# Maximum atomic spin moments of crystals of four elements

For 13 crystals of four elements, the maximum atomic spin moments were calculated with PBE, using VASP. The results are given in the following table. The crystal structures had been relaxed beforehand with a different method, PBEsol. The column for mean atomic mass is obtained from the formula of each crystal and not from the calculations.

| crystal | max. spin moment of an atom (μB) | mean atomic mass (u) |
|---|---|---|
| Ba2Mn2Bi2O (P6_3/mmc) | 4.1 | 117 |
| CrHgPb2S4 (P4/mmm) | 3.2 | 99 |
| RuSnPb2O6 (P4/mmm) | 0.9 | 73 |
| Ti2NbVSe8 (Pmmm) | 1.1 | 73 |
| NbCr2AlSe6 (R3) | 2.7 | 70 |
| VPb2AsO6 (P4/mmm) | 1.1 | 64 |
| MnCu2PtS4 (Fmm2) | 2.1 | 63 |
| Ba3RuSn2O9 (P-3m1) | 1.4 | 60 |
| Sr2NiTeO6 (C2/m) | 1.6 | 46 |
| SrCaRu2O6 (I-42m) | 1.2 | 43 |
| Ca2ZrRuO6 (I4/m) | 1.4 | 37 |
| Ti2NbVO8 (P1) | 1.5 | 31 |
| CaMgMnO4 (I4mm) | 2.5 | 26 |

In this table the maximum atomic spin moment and the mean atomic mass show no clear relation. For the 3 entries that contain manganese, the mean maximum atomic spin moment comes to 2.9 μB. The rest of the table averages 1.6 μB.